Mean nearest-neighbour distances of crystals of space group P6_3mc that contain selenium: calculated values

In the table, calculated values of the mean nearest-neighbour distances are given for 6 crystals of space group P6_3mc that contain selenium. The calculations were performed with Quantum ESPRESSO at the PBE level. The mean atomic mass is not a result of the calculations but follows directly from the chemical formula.

```
crystal   mean nearest-neighbour distance (Å)  mean atomic mass (u)
Cd4Te3Se                               2.7587                113.93
CdPbSeS                                2.6931                107.66
CdSe                                   2.6862                 95.69
ZnSe                                   2.4799                 72.18
CdHSeCl                                2.1421                 56.96
MgSe                                   2.5952                 51.64
```

Of all entries, Cd4Te3Se has the largest mean nearest-neighbour distance and CdHSeCl the smallest, with 2.7587 Å and 2.1421 Å respectively. A tendency is observed for the mean atomic mass to be higher where the mean nearest-neighbour distance is larger. A departure from this tendency is seen for MgSe and ZnSe. Although the mean nearest-neighbour distance of MgSe (2.5952 Å) is larger than that of ZnSe (2.4799 Å), its mean atomic mass is lower, at 51.64 u against 72.18 u.